**Volume per atom, transverse speed of sound and elastic constant C12 of crystals that contain germanium**

The volume per atom, transverse speed of sound and elastic constant C12 of 12 crystals that contain germanium were calculated with UPET 0.3.1 at the PET-OMat-S level and are collected in the table.

```
crystal       structure  volume per atom (Å³)  transverse speed of sound (km/s)  C12 (GPa)
TiSi4GeN8           I-4                  10.6                             5.412        184
Co6SiGe2            P-6                  11.5                             3.169        158
FeCo2Ge         Heusler                  11.8                             2.694        147
Ni3Ge        Cu3Au type                  11.4                             3.106        147
Ni4Si3Ge             R3                  11.9                             2.257        131
Nb4Co4SiGe3       P-43m                  15.4                             3.470        116
Hf3Co3SiGe2         P-6                  15.0                             2.680        111
Mn4Co2SiGe        P-4m2                  11.5                             3.577         85
Zn2AuIrGe2          R3m                  18.5                             1.301         85
Si7Ge             P-43m                  20.8                             4.673         54
Be2GeSnAs4          I-4                  21.6                             2.934         43
Ge5Te3Se2          R-3m                  25.3                             2.251         22
```

At the top end, Ge5Te3Se2 reaches a volume per atom of 25.3 Å³, and at the bottom end TiSi4GeN8 has 10.6 Å³. On the whole, the volume per atom is smaller where the elastic constant C12 is higher. Not every pair fits. Ni4Si3Ge has an elastic constant C12 of 131 GPa and Mn4Co2SiGe one of 85 GPa, yet the volume per atom of Ni4Si3Ge (11.9 Å³) is larger than that of Mn4Co2SiGe (11.5 Å³).

Calculations of this kind do not show whether all of these crystals can be made, and some exist only on paper.